For 11 tantalum-doped crystals, the change in volume per atom, substitution energy and maximum gap near the Fermi level were calculated with r2SCAN using the unnamed code, and the results are collected below.

| crystal | crystal structure | defect | change in volume (%) | substitution energy (eV) | max. gap near the Fermi level (eV) |
|---|---|---|---|---|---|
| Ti4Co4SbAs3 | P-43m | Ta-doped, cell of 24 atoms | 0.729 | 1.67 | 1.335 |
| Bi2SeO2 | I4/mmm | Ta-doped, cell of 25 atoms | 4.882 | −2.57 | 1.284 |
| InN | wurtzite | Ta-doped, cell of 36 atoms | 0.612 | −1.77 | 0.250 |
| Ge | diamond | Ta-doped, cell of 32 atoms | 1.165 | 3.25 | 0.360 |
| Cu2ZnSnS4 | I-4 | Ta-doped, cell of 40 atoms | 1.953 | 1.72 | 0.296 |
| Ge2SnO6 | C2 | Ta-doped, cell of 36 atoms | 2.459 | −3.31 | 3.364 |
| SrTiO3 | I4/mcm | Ta-doped, cell of 40 atoms | 0.254 | 6.13 | 2.654 |
| WO3 | Pmmn | Ta-doped, −1% biaxial strain in the (100) plane, cell of 32 atoms | 0.903 | −0.49 | 1.123 |
| ZrTi3O8 | Pm | Ta-doped, cell of 24 atoms | 3.272 | 1.38 | 3.518 |
| CaF2 | fluorite | Ta-doped, cell of 24 atoms | −1.377 | 8.73 | 6.722 |
| BaSrZr2O6 | I-42m | Ta-doped, cell of 40 atoms | −0.708 | 2.48 | 3.906 |

Ta-doped Ge2SnO6 sits at the bottom of the substitution energy range with −3.31 eV, and Ta-doped CaF2 at the top with 8.73 eV. Across the table, a higher substitution energy generally occurs with a smaller change in volume per atom. The trend does not hold for Ta-doped Cu2ZnSnS4 and Ta-doped InN, among others: Ta-doped Cu2ZnSnS4 has the higher substitution energy of the two (1.72 eV against −1.77 eV) but a larger change in volume per atom (1.953 % against 0.612 %).

Each defect is neutral, and its energy assumes that atoms are exchanged with the pure elements.